A table of density, minimum direct gap and lattice parameter a for crystals with the fluorite structure

Below are calculated values of the density, minimum direct gap and lattice parameter a for 6 crystals with the fluorite structure, obtained with AM05 in VASP 6.6.1.

| crystal | density (g/cm³) | minimum direct gap (eV) | a (Å) |
|---|---|---|---|
| CaF2 | 3.212 | 7.63 | 5.45 |
| SrF2 | 4.269 | 7.08 | 5.80 |
| CaCl2 | 2.473 | 4.84 | 6.68 |
| HfO2 | 11.056 | 3.80 | 5.02 |
| ZrO2 | 6.290 | 3.79 | 5.07 |
| SiO2 | 4.252 | 1.95 | 4.54 |

CaF2 stands out with the largest minimum direct gap, 7.63 eV, whereas the smallest value, 1.95 eV, is found for SiO2. There is a general tendency for the lattice parameter a to be larger where the minimum direct gap is larger.

A counterexample is CaF2, whose minimum direct gap (7.63 eV) is larger than that of CaCl2 (4.84 eV) but whose lattice parameter a (5.45 Å) is smaller than the value for CaCl2 (6.68 Å). Taken as a group, the 3 crystals that contain oxygen average 3.18 eV in minimum direct gap, against 6.52 eV for all other entries.